For 8 crystals of space group R3m, the basal-plane lattice thermal conductivity at 300 K, density and mean nearest-neighbour distance given below were calculated with PET-OMat-S+D3(BJ) using UPET. The column for mean atomic mass reflects only the formula of each crystal, not any calculated property.

<table>
<tr><th>crystal</th><th>mean atomic mass (u)</th><th>basal-plane lattice thermal conductivity at 300 K (W/(m K))</th><th>density (g/cm³)</th><th>mean nearest-neighbour distance (Å)</th></tr>
<tr><td>AlBN2</td><td>16</td><td>27</td><td>3.34</td><td>1.641</td></tr>
<tr><td>ScAlN2</td><td>25</td><td>95</td><td>3.36</td><td>1.946</td></tr>
<tr><td>GaAlN2</td><td>31</td><td>171</td><td>4.72</td><td>1.905</td></tr>
<tr><td>ScGaIn2N4</td><td>50</td><td>5</td><td>7.20</td><td>2.243</td></tr>
<tr><td>CdS</td><td>72</td><td>10</td><td>4.76</td><td>2.539</td></tr>
<tr><td>Ga7Sb3As4</td><td>82</td><td>15</td><td>5.38</td><td>2.508</td></tr>
<tr><td>InSe</td><td>97</td><td>9</td><td>5.49</td><td>2.663</td></tr>
<tr><td>WSe2</td><td>114</td><td>54</td><td>9.47</td><td>2.535</td></tr>
</table>

Where the mean atomic mass is higher, the density is usually higher too. One departure from the trend concerns Ga7Sb3As4 and ScGaIn2N4. The mean atomic mass is 82 u for Ga7Sb3As4 and 50 u for ScGaIn2N4, while the density is 5.38 g/cm³ and 7.20 g/cm³ respectively, so the density of Ga7Sb3As4 is lower. Density is mean atomic mass divided by volume per atom, so the larger volume per atom of Ga7Sb3As4, 25.4 Å³ against 11.5 Å³ for ScGaIn2N4, makes it the less dense of the two despite its heavier atoms. The density ranges from 3.34 g/cm³ for AlBN2 to 9.47 g/cm³ for WSe2.